## Mean nearest-neighbour distance and surface energy of films that contain cobalt

With CHGNet 0.3.0 in the chgnet package, the mean nearest-neighbour distance and surface energy were calculated for 16 films that contain cobalt. The results are listed in the table.

```
crystal,crystal structure,film,mean nearest-neighbour distance (Å),surface energy (J/m²)
CoPt(110),P4/mmm,9.4 Å,2.557,1.290
BaFeCoAs2(100),I-4m2,3.9 Å,2.551,0.623
SrCo2As2(101),I4/mmm,3.8 Å,2.502,0.831
Al2CoIr(110),P4/mmm,8.3 Å,2.487,1.116
TiTaCoRu(110),P4mm,8.6 Å,2.476,1.114
CoAg(11-20),WC type,5.4 Å,2.472,0.691
FeCoPt(11-20),P3m1,6.6 Å,2.452,1.254
Co3Ir2(001),Immm,19.4 Å,2.450,2.165
FeCo3(110),P4/mmm,7.1 Å,2.416,1.530
AlCo(11-20),R-3m,4.1 Å,2.409,1.746
CoNi(001),Fd-3m,3.5 Å,2.408,1.923
CoNiAs2(001),Pnnm,9.1 Å,2.346,0.814
LiCoO2(11-20),R-3m,8.5 Å,1.925,0.785
Li2TiCoO4(010),C2/m,5.9 Å,1.923,0.679
CoPdO2(10-10),R-3m,5.8 Å,1.901,0.912
Sc3CoC4(100),Immm,3.4 Å,1.790,1.322
```

Of all entries, the mean nearest-neighbour distance of CoPt(110) is largest (2.557 Å). That of Sc3CoC4(100) is smallest (1.790 Å). The mean nearest-neighbour distance and the surface energy are not related in any clear way here. For TiTaCoRu(110), the mean nearest-neighbour distance is 2.476 Å, and for Co3Ir2(001), 2.450 Å. These are nearly the same. The surface energy values, 1.114 J/m² and 2.165 J/m², are not.